We calculated the lattice parameter b, band gap on the k-point mesh, lattice parameter c and maximum atomic spin moment of 9 crystals of space group Ccc2 that contain oxygen with PBE+U in VASP 6.6.1. The table gives the values. A gap below 0.1 eV counts as zero.

```
crystal   b (Å)  gap on the k-point mesh (eV)  c (Å)  max. spin moment of an atom (μB)
NiPbBO4   16.02                           0.0   6.16                              1.88
CrCdBO4   15.73                           1.2   5.76                              2.92
SrVBO4    16.24                           1.3   6.17                              1.91
CaCoBO4   15.48                           1.4   5.82                              2.94
CaVBO4    15.70                           1.5   6.00                              1.91
MgMnBO4   14.38                           2.4   5.38                              3.84
MgCrBO4   14.42                           2.4   5.08                              2.87
CaAlFeO4  16.72                           2.7   6.17                              4.22
MnAlBO4   14.69                           3.4   5.73                              4.65
```

Across the table, the lattice parameter b was generally larger for crystals whose lattice parameter c was larger. CaCoBO4 did not follow this tendency. Its lattice parameter c was larger than that of CrCdBO4 (5.82 Å against 5.76 Å), yet its lattice parameter b was smaller, at 15.48 Å against 15.73 Å.